This table covers 10 crystals of two elements. Its columns give the maximum atomic spin moments, computed with HSE03 using VASP. The geometries were fixed in advance. They had been relaxed with PBEsol. The mean atomic mass needs no calculation of this kind. You can read it off the formula.

| crystal | max. spin moment of an atom (μB) | mean atomic mass (u) |
|---|---|---|
| MnO (rock salt) | 4.56 | 35.5 |
| FeO (I4/mmm) | 3.69 | 35.9 |
| CoF2 (rutile) | 2.79 | 32.3 |
| FeP (I4/mmm) | 2.77 | 43.4 |
| VO (rock salt) | 2.53 | 33.5 |
| CoSe2 (Pa-3) | 1.14 | 72.3 |
| VSe (NiAs type) | 2.60 | 65.0 |
| Gd2O3 (P-3m1) | 6.84 | 72.5 |
| FeW3 (Fm-3m) | 3.00 | 151.8 |
| MnSe (rock salt) | 4.40 | 67.0 |

Does the mean atomic mass follow the maximum atomic spin moment? In this table, not in any clear way. In the table, Gd2O3 has the largest maximum atomic spin moment. That value is 6.84 μB. At the other end sits CoSe2, with 1.14 μB. Look at the 4 crystals that contain oxygen. On average their maximum atomic spin moment is 4.40 μB. For the rest it is 2.78 μB.